### Band gaps of crystals that contain titanium

This table covers band gaps for 10 crystals that contain titanium. The numbers come from calculations. They were run in VASP with PBE0. The geometries were not relaxed in this step. They had been relaxed with PBEsol before. The mean atomic mass is not a calculated result. It follows from the formula.

\begin{tabular}{lrr}
\hline
crystal & band gap (eV) & mean atomic mass (u) \\
\hline
CsTiTlF6 (P3m1) & 6.1 & 55.5 \\
Ba3ZrTi2O9 (P4mm) & 4.0 & 49.5 \\
ZrTiCd2O6 (R3) & 4.6 & 46.0 \\
Sr2TiSnO6 (P4/mcc) & 5.1 & 43.8 \\
Ba2SrTi3O9 (Cm) & 4.3 & 43.3 \\
BaSrTi2O6 (I4mm) & 4.1 & 41.7 \\
ZrHfTi2O8 (P-1) & 4.5 & 41.1 \\
ZrTiO4 (Pmc2\_1) & 5.1 & 33.8 \\
TiSe2O6 (P2\_1/c) & 4.7 & 33.5 \\
TiO2 (Pbca) & 4.6 & 26.6 \\
\hline
\end{tabular}

The mean atomic mass and the band gap show no clear relation in this table.